The table holds calculated band gap and mean nearest-neighbour distance of 9 crystals that contain oxygen. Method: LDA. Program: SIESTA 5.4.2. No calculation is needed for the mean atomic mass. The formula gives it.

```
crystal	structure	band gap (eV)	mean nearest-neighbour distance (Å)	mean atomic mass (u)
Ba2CaWO6	I4/m	2.84	2.1153	59
Ti2AlCuO6	P4/mmm	0.00	2.0048	28
AlIrSb2O6	Pmm2	0.00	1.9659	56
ScZnGaO4	R3m	2.62	1.9485	35
FeHgPd2O4	C2/m	0.00	1.9336	67
NiAsO3	R3m	0.00	1.8728	36
Mg4SiGeO8	P3m1	3.92	1.7994	23
TiO2	P3_221	3.43	1.7967	27
TiO2	Fd-3m	3.31	1.7954	27
```

A higher mean atomic mass mostly goes with a smaller band gap. Compare Ba2CaWO6 and Ti2AlCuO6. For Ba2CaWO6, the mean atomic mass is 59 u, for Ti2AlCuO6 it is 28 u. So the mean atomic mass of Ba2CaWO6 is higher. But the band gap of Ba2CaWO6, 2.84 eV, is larger than that of Ti2AlCuO6, 0.00 eV. Calculated band gaps from LDA usually fall short of measured band gaps.